## Densities of crystals of space group P6_422

This page collects 17 crystals of space group P6_422 together with their densities, which we calculated with PBE using VASP 6.6.1. The mean atomic mass is not a result of the calculations but follows directly from the chemical formula.

| crystal | density (g/cm³) | mean atomic mass (u) |
|---|---|---|
| CuW2 | 15.9 | 143.74 |
| Sb | 5.6 | 121.76 |
| WSi2 | 9.7 | 80.00 |
| Al2W | 8.5 | 79.27 |
| TaSi2 | 8.9 | 79.04 |
| As | 4.7 | 74.92 |
| Ge | 5.5 | 72.63 |
| NbSi2 | 5.6 | 49.69 |
| K | 0.7 | 39.10 |
| VSi2 | 4.6 | 35.70 |
| Si | 2.6 | 28.09 |
| Al | 2.0 | 26.98 |
| Mg | 1.4 | 24.30 |
| LiP2 | 2.3 | 22.96 |
| AlO2 | 3.2 | 19.66 |
| C | 3.3 | 12.01 |
| BeH2 | 0.7 | 3.68 |

The series VSi2 4.6 g/cm³, NbSi2 5.6 g/cm³, TaSi2 8.9 g/cm³ replaces one element by the next heavier one in its group, and the density increases each time. Crystals with a higher mean atomic mass mostly have a higher density as well, although the trend is not strict. K and C break the pattern: K has the higher mean atomic mass of the two (39.10 u versus 12.01 u), and still its density (0.7 g/cm³) is lower than that of C (3.3 g/cm³). Although the atoms of K are heavier, it is the less dense of the two because they take up more room, with a volume per atom of 91.5 Å³ against 6.0 Å³ for C. Since density is the mean atomic mass divided by the volume per atom, this explains the difference. For the 3 crystals that contain tungsten, the density averages 11.4 g/cm³, whereas the other crystals come to 3.6 g/cm³ on average.

PBE usually gives volumes slightly larger than measured, and so densities that are slightly too low.